The table lists the work function and density of states near the Fermi level of 7 films with (11-20) faces, all calculated with vdW-DF2 in SIESTA. The atoms sit where a prior PBE relaxation put them.

| crystal | crystal structure | film | work function (eV) | DOS within 0.2 eV of the Fermi level (states/eV per atom) |
|---|---|---|---|---|
| LaY(11-20) | P3m1 | 3.7 Å | 2.076 | 2.56 |
| Ti2PBr(11-20) | P-6m2 | 6.7 Å | 3.665 | 1.01 |
| La3ScGe3(11-20) | P-6m2 | 7.0 Å | 3.236 | 0.80 |
| TiAl2CoNi2(11-20) | P3m1 | 8.2 Å | 4.344 | 0.75 |
| InNiAuSn(11-20) | P3m1 | 8.4 Å | 4.376 | 0.59 |
| HfTaN2(11-20) | P-6m2 | 6.1 Å | 3.797 | 0.45 |
| Ti2CN(11-20) | R-3m | 4.5 Å | 3.827 | 0.45 |

Density of states near the Fermi level and work function roughly move against each other: where the density of states near the Fermi level is higher, the work function is mostly smaller. The trend fails for TiAl2CoNi2(11-20) and HfTaN2(11-20). TiAl2CoNi2(11-20) leads in density of states near the Fermi level, 0.75 states/eV per atom to 0.45 states/eV per atom, and yet its work function of 4.344 eV is larger than the 3.797 eV of HfTaN2(11-20).